# Maximum shift of a host atom, defect formation energy and outward shift of the neighbours across nickel vacancies

Below are 12 nickel vacancies. For each, maximum shift of a host atom, defect formation energy and outward shift of the neighbours were computed with PET-OMat-S in UPET.

| crystal | crystal structure | defect | max. shift of a host atom (Å) | defect formation energy (eV) | mean outward shift of neighbours (Å) |
|---|---|---|---|---|---|
| CoNiSi4 | R-3m | Ni vacancy, cell of 23 atoms | 0.10 | 2.733 | -0.08 |
| NiW | P4/mmm | Ni vacancy, cell of 31 atoms | 0.09 | 2.444 | -0.01 |
| Ni2PtIrSi4 | Pm | Ni vacancy (site 1 of 2), cell of 31 atoms | 0.08 | 2.027 | -0.01 |
| Fe7Ni | Cmmm | Ni vacancy, cell of 31 atoms | 0.10 | 1.947 | -0.09 |
| Fe2CoNi4Pd | Pmmm | Ni vacancy (site 1 of 3), cell of 31 atoms | 0.05 | 1.751 | -0.02 |
| CoNi3 | Cmmm | Ni vacancy (next to 2 Co and 10 Ni), cell of 31 atoms | 0.04 | 1.544 | -0.03 |
| NiSb2 | Pnnm | Ni vacancy, cell of 23 atoms | 0.09 | 1.507 | -0.06 |
| Ni3Pt5Si6Ge2 | Pm | Ni vacancy (site 2 of 3), cell of 31 atoms | 0.30 | 1.454 | -0.05 |
| Al2NiRu | P4/mmm | Ni vacancy, cell of 31 atoms | 0.05 | 1.408 | 0.01 |
| HfCoNiSi2 | C2/m | Ni vacancy, cell of 29 atoms | 0.26 | 1.225 | -0.25 |
| Ni3Pd2 | I4/mmm | Ni vacancy (next to 4 Ni and 8 Pd), cell of 24 atoms | 0.04 | 1.082 | -0.01 |
| CoNiCu4 | R-3m | Ni vacancy, cell of 23 atoms | 0.15 | 0.075 | -0.13 |

Sort the rows by outward shift of the neighbours, and the maximum shift of a host atom mostly falls. The Ni vacancy in NiW and the Ni vacancy in CoNi3 go against this. The Ni vacancy in NiW has the larger outward shift of the neighbours (-0.01 Å against -0.03 Å) but the larger maximum shift of a host atom (0.09 Å against 0.04 Å). No crystal in the table exceeds the Ni vacancy in Al2NiRu in outward shift of the neighbours, at 0.01 Å. None falls below the Ni vacancy in HfCoNiSi2, at -0.25 Å. The defects are neutral. Their energies are for atoms exchanged with the pure elements.